Calculations with r2SCAN+rVV10, run in VASP 6.6.1, supplied the band gaps of the 9 crystals of space group R-3 collected in the table below. The structures themselves were not optimized in this step but had already been relaxed with rev-vdW-DF2. One column stands apart: the mean atomic mass is read off the formula, not obtained from the calculations.

| crystal | mean atomic mass (u) | band gap (eV) |
|---|---|---|
| FePTe3 | 94 | 0.0 |
| MnPTe3 | 94 | 0.0 |
| CrSiTe3 | 93 | 0.5 |
| CdPTe3 | 105 | 0.7 |
| FeBr3 | 74 | 0.8 |
| Ag2ReCl6 | 68 | 1.3 |
| CrBr3 | 73 | 1.9 |
| CrCl3 | 40 | 2.4 |
| HfSnO3 | 69 | 2.5 |

Close as Ag2ReCl6 and HfSnO3 are in mean atomic mass (68 u and 69 u), they stand well apart in band gap: 1.3 eV for Ag2ReCl6, 2.5 eV for HfSnO3. The mean atomic mass and the band gap tend to pull in opposite directions: where the mean atomic mass is higher, the band gap is usually smaller. The trend does not always hold. CdPTe3 has a higher mean atomic mass than FePTe3 (105 u against 94 u), yet its band gap is larger: 0.7 eV compared with 0.0 eV. A mean band gap of 0.3 eV for the 4 crystals that contain tellurium stands against 1.8 eV for all the others.